### Overview of maximum gap near the Fermi level and maximum atomic spin moment in point defects in crystals that contain oxygen

Here you will find 8 point defects in crystals that contain oxygen together with their maximum gap near the Fermi level and maximum atomic spin moment. Every value comes from an HSE06 calculation run in the unnamed code. Structure relaxation was done in an earlier step, using LDA.

```
crystal     crystal structure                                      defect  max. gap near the Fermi level (eV)  max. spin moment of an atom (μB)
YScAl2O6                   R3                  Hg-doped, cell of 40 atoms                                 4.6                               0.2
ScZnInO4                  R3m         Zn-on-In antisite, cell of 28 atoms                                 3.3                               0.2
Ba2TiSnO6               Fm-3m                Sn vacancy, cell of 39 atoms                                 3.2                               0.4
Ba2ZrTiO6                P4mm                Ti vacancy, cell of 39 atoms                                 3.1                               0.6
ZrTi2Pb3O9                 Cm                  Cl-doped, cell of 30 atoms                                 3.0                               0.3
BaSrTiSnO6               Pmm2  O vacancy (next to 1 Ti), cell of 29 atoms                                 2.9                               0.6
HfMnO3                    R3c                 O vacancy, cell of 39 atoms                                 2.2                               4.1
KCoO2                  P4/nmm                  Pb-doped, cell of 32 atoms                                 1.5                               2.8
```

Looking at maximum atomic spin moment and maximum gap near the Fermi level side by side, most crystals with a larger maximum atomic spin moment show a smaller maximum gap near the Fermi level. An example that goes the other way: the maximum atomic spin moment of the Sn vacancy in Ba2TiSnO6 (0.4 μB) is larger than that of Cl-doped ZrTi2Pb3O9 (0.3 μB), and still the Sn vacancy in Ba2TiSnO6 has a larger maximum gap near the Fermi level, 3.2 eV compared with 3.0 eV.